This entry records calculated volume per atom and density for 13 crystals of space group Fm-3m. All values were obtained with MACE-MPA-0 as implemented in MACE.

| crystal | volume per atom (Å³) | density (g/cm³) |
|---|---|---|
| Cs2InAuBr6 | 35.29 | 4.97 |
| Ba2YRuO6 | 15.08 | 6.17 |
| Sr2NbInO6 | 14.22 | 5.59 |
| BaNb2PbO6 | 14.19 | 7.33 |
| TaSnPb2O6 | 14.19 | 9.48 |
| Ba2FeMoO6 | 13.82 | 6.28 |
| SrNb2PbO6 | 13.82 | 6.93 |
| TiTaPb2O6 | 13.26 | 9.26 |
| Sr2NbGaO6 | 12.78 | 5.64 |
| La2TiFeO6 | 12.53 | 6.33 |
| Sr2NbAlO6 | 12.20 | 5.32 |
| Ca2CrReO6 | 11.98 | 5.75 |
| Mn6AlGaC2 | 11.44 | 6.54 |

For these crystals, knowing the density gives little indication of the volume per atom. For reference, density is obtained as the mean atomic mass over the volume per atom, and multiplying by 1.6605 converts u/Å³ to g/cm³. Cs2InAuBr6 shows the largest volume per atom, 35.29 Å³, whereas Mn6AlGaC2 shows the smallest, 11.44 Å³. For Sr2NbAlO6 12.20 Å³, Sr2NbGaO6 12.78 Å³, Sr2NbInO6 14.22 Å³, which differ only by one element taken down its group, the volume per atom rises from each member to the next.